## Mean nearest-neighbour distance and surface energy of films that contain boron

We ran SevenNet-0+D3(BJ) calculations in SevenNet for 6 films that contain boron, and the table gives their mean nearest-neighbour distance and surface energy.

| crystal | crystal structure | film | mean nearest-neighbour distance (Å) | surface energy (J/m²) |
|---|---|---|---|---|
| BAsO4(100) | I-4 | 4.6 Å | 1.51 | 1.5 |
| LiGeBO4(100) | I-4 | 11.3 Å | 1.58 | 1.6 |
| Ca3BN3(110) | P4/mmm | 12.5 Å | 1.89 | 0.8 |
| SrB6(110) | Pm-3m | 5.9 Å | 1.89 | 2.6 |
| BP(10-10) | wurtzite | 11.1 Å | 1.91 | 1.6 |
| B2SbAs(11-20) | P3m1 | 5.3 Å | 2.10 | 1.2 |

Of all entries, SrB6(110) has the highest surface energy (2.6 J/m²) and Ca3BN3(110) the lowest surface energy (0.8 J/m²). For these crystals, the mean nearest-neighbour distance and the surface energy show no evident connection.